### Table of mean nearest-neighbour distance, Fermi velocity, lattice parameter c and minimum optical phonon frequency: crystals of the CdI2 type

Calculated with LDA in VASP, the mean nearest-neighbour distance, Fermi velocity, lattice parameter c and minimum optical phonon frequency of 10 crystals of the CdI2 type are collected in the table below.

\begin{tabular}{lrrrr}
\hline
crystal & mean nearest-neighbour distance (Å) & mean Fermi velocity (×10⁵ m/s) & c (Å) & min. optical phonon at Γ (cm⁻¹) \\
\hline
TiMo2 & 2.660 & 4.155 & 2.7518 & 201 \\
MnCo2 & 2.380 & 2.956 & 5.8822 & 134 \\
Na2H & 2.397 & 7.628 & 5.9812 & 91 \\
TaSe2 & 2.574 & 5.977 & 6.1212 & 159 \\
TiTe2 & 2.723 & 4.615 & 6.3340 & 104 \\
ZrTe2 & 2.864 & 5.532 & 6.4918 & 103 \\
HfTe2 & 2.841 & 5.603 & 6.5015 & 106 \\
ZnAl2 & 2.761 & 12.901 & 6.8373 & 92 \\
Ag2Au & 2.822 & 13.178 & 6.9301 & 60 \\
Al2Cd & 2.846 & 12.256 & 7.3101 & 59 \\
\hline
\end{tabular}

The largest mean nearest-neighbour distance in the table belongs to ZrTe2, at 2.864 Å, and the smallest to MnCo2, at 2.380 Å. Where the lattice parameter c is larger, the mean nearest-neighbour distance is usually larger too.

The tendency fails for Ag2Au and ZrTe2. Although Ag2Au has the larger lattice parameter c, 6.9301 Å against 6.4918 Å, its mean nearest-neighbour distance of 2.822 Å is smaller than the 2.864 Å of ZrTe2. Down the group, the mean nearest-neighbour distance goes up and down: TiTe2 2.723 Å, ZrTe2 2.864 Å, HfTe2 2.841 Å.